Data brief: band gaps of crystals that contain phosphorus

Below are band gaps of 12 crystals that contain phosphorus. None of the values is measured. They were computed in GPAW with HSE06@PBE. These calculations start from structures relaxed with PBE+D3(BJ). The mean atomic mass column needs no calculation. The formula alone fixes it.

| crystal | mean atomic mass (u) | band gap (eV) |
|---|---|---|
| SnPbP2 (R3m) | 97.0 | 0.88 |
| ZrPtP2Br2 (Pm) | 84.7 | 0.40 |
| InPTe2S2 (C2) | 77.5 | 0.95 |
| NbInP2Br2 (Pm) | 71.6 | 0.50 |
| AlPSe4 (I222) | 62.3 | 1.90 |
| Mg2PI (R3m) | 51.6 | 1.97 |
| SnP2S6 (R3) | 41.4 | 2.06 |
| Mg2PBr (R3m) | 39.9 | 1.24 |
| CdPO3 (R3) | 38.3 | 2.29 |
| AlPS4 (I222) | 31.0 | 3.38 |
| Mg2PCl (R3m) | 28.8 | 1.06 |
| Al2SbPO8 (P222) | 27.9 | 4.60 |

Al2SbPO8 has the largest band gap in the table: 4.60 eV. ZrPtP2Br2 has the smallest: 0.40 eV. The mean atomic mass and the band gap tend to move in opposite directions. Crystals with a higher mean atomic mass mostly have a smaller band gap. SnP2S6 and Mg2PCl form an exception. SnP2S6 has a higher mean atomic mass (41.4 u against 28.8 u). Its band gap is larger all the same (2.06 eV against 1.06 eV). Mean band gap: 3.29 eV for the 3 crystals that contain aluminium, 1.26 eV for all others.

Whether each crystal can be made is not shown here. Some are purely hypothetical.